We consider 8 crystals that contain silicon. For each of them, transverse speed of sound, bulk modulus and formation energy were calculated with MACE-MPA-0, using MACE.

```
crystal         structure  transverse speed of sound (km/s)  bulk modulus (GPa)  formation energy (eV/atom)
LaSi6              P4/nbm                             2.568                98.5                      −0.031
Si2Ge3SnPbC          Pmm2                             1.329                46.2                       0.312
CoNiSi       half-Heusler                             1.115               139.8                      −0.038
ThCo2Si2           I4/mmm                             3.064               150.5                      −0.809
HfSiSn2O8             P-1                             3.808               231.5                      −2.361
HfTaSi               Pnma                             2.863               183.0                      −0.698
ZnSiSbAs       I2_12_12_1                             2.251                59.8                      −0.058
ZrTaSi               Pnma                             3.263               163.1                      −0.738
```

Look at the column for the formation energy. Its largest entry, 0.312 eV/atom, is that of Si2Ge3SnPbC. Its smallest entry, −2.361 eV/atom, is that of HfSiSn2O8. Next we compare the formation energy with the transverse speed of sound. Crystals with a higher formation energy mostly have a lower transverse speed of sound. An exception to the trend: LaSi6 has a higher formation energy than CoNiSi (−0.031 eV/atom against −0.038 eV/atom), but a higher transverse speed of sound (2.568 km/s against 1.115 km/s). Not every crystal in this list may be possible to make. Calculations of this kind do not answer that question. Some exist only on paper.